## Table of mean nearest-neighbour distance and formation energy for crystals that contain lead

We calculate the mean nearest-neighbour distance and formation energy of 8 crystals that contain lead with PBEsol, using GPAW, and collect the results in the table below. The mean atomic mass needs no calculation, since the formula fixes it.

| crystal | mean nearest-neighbour distance (Å) | mean atomic mass (u) | formation energy (eV/atom) |
|---|---|---|---|
| ZnPbPF (P4/nmm) | 2.49 | 81 | -0.902 |
| Cd5PbSe6 (P-3m1) | 2.83 | 104 | -0.484 |
| Sn2Pb2Se3S (I4/mmm) | 2.96 | 115 | -0.483 |
| SnPb3Te2Se2 (C2/m) | 3.06 | 144 | -0.414 |
| Zn4SiPb3As8 (C2) | 2.46 | 94 | -0.016 |
| Pb2Bi (P6_3/mmc) | 3.27 | 208 | 0.009 |
| Si5Ge6Pb (Cm) | 2.42 | 65 | 0.105 |
| Ta5Ge3PbC3 (P3m1) | 2.27 | 114 | 0.231 |

Crystals with a larger mean nearest-neighbour distance mostly have a higher mean atomic mass as well. One departure is seen for ZnPbPF, whose mean nearest-neighbour distance of 2.49 Å is larger than the 2.27 Å of Ta5Ge3PbC3, while its mean atomic mass of 81 u is lower than the 114 u of Ta5Ge3PbC3. At the top of the range for mean nearest-neighbour distance stands Pb2Bi with 3.27 Å. At the bottom stands Ta5Ge3PbC3 with 2.27 Å.